The following table covers 11 films with (001) faces and gives their maximum atomic spin moment and density of states near the Fermi level as calculated with LDA (VWN) in FLEUR MaX-R8.1. We relax all structures with PBEsol before these calculations.

```
crystal         crystal structure                     film  max. spin moment of an atom (μB)  DOS within 0.2 eV of the Fermi level (states/eV per atom)
FeNi2Ru(001)                    –   8 Å, Ru at the surface                               2.5                                                        1.4
Co3NiPd(001)                    –   8 Å, Ni at the surface                               1.8                                                        1.4
Ti3Ag2Au4(001)                  –  13 Å, Ag at the surface                               0.0                                                        1.3
Co3Ni(001)                      –  14 Å, Ni at the surface                               1.6                                                        1.3
FeCo3(001)                      –  14 Å, Fe at the surface                               2.6                                                        1.2
MnFeNi2(001)                    –   8 Å, Mn at the surface                               3.4                                                        1.1
FeNi(001)                       –   8 Å, Fe at the surface                               2.8                                                        1.0
Ti3Au4Hg2(001)                  –  13 Å, Hg at the surface                               0.3                                                        0.9
MnS(001)                rock salt                    9.9 Å                               3.8                                                        0.8
FeB(001)                     Pnma                    9.9 Å                               1.9                                                        0.8
Fe2MoB4(001)                 Immm                   18.8 Å                               1.4                                                        0.6
```

These results do not tie the maximum atomic spin moment to the density of states near the Fermi level in any consistent way. At 3.8 μB, the maximum atomic spin moment of MnS(001) is the largest in the set. Ti3Ag2Au4(001) has the smallest, 0.0 μB.